# Crystals of space group P31m: band gap, volume per atom and density

This page collects 15 crystals of space group P31m together with their band gap, volume per atom and density, which we calculated with PBEsol using Quantum ESPRESSO.

| crystal | band gap (eV) | volume per atom (Å³) | density (g/cm³) |
|---|---|---|---|
| Fe2Co3Ni3Pd | 0.000 | 11.1 | 9.450 |
| AlGa2In3Sb6 | 0.000 | 31.6 | 5.431 |
| B6Sb3AsP2 | 0.243 | 14.9 | 5.249 |
| MgCd5O6 | 0.154 | 15.3 | 6.174 |
| InB5N6 | 4.309 | 7.1 | 4.949 |
| Al5GaAs2N4 | 0.174 | 14.0 | 4.056 |
| GeSiC2 | 0.700 | 11.5 | 4.503 |
| MgZn2O3 | 1.464 | 11.8 | 4.758 |
| TiOsAs | 0.000 | 15.0 | 11.557 |
| Y2Ga3InN6 | 0.960 | 14.1 | 5.732 |
| In6As5N | 0.000 | 25.5 | 5.845 |
| ZrRuSb | 0.000 | 18.7 | 9.310 |
| TiOsSb | 0.000 | 17.8 | 11.172 |
| Pt6Si2Ge | 0.000 | 14.7 | 16.298 |
| YGa3In2N6 | 1.038 | 13.7 | 6.164 |

Taken as a group, the 5 crystals that contain nitrogen have a mean band gap of 1.296 eV, the others one of 0.256 eV. As a rule of thumb for this table, a higher density goes along with a smaller band gap, though not in every case. One exception to this is MgCd5O6, which has a higher density than AlGa2In3Sb6 (6.174 g/cm³ against 5.431 g/cm³), yet its band gap of 0.154 eV is larger than the 0.000 eV of AlGa2In3Sb6.

As is common for PBEsol, the calculated band gaps are usually below the measured ones.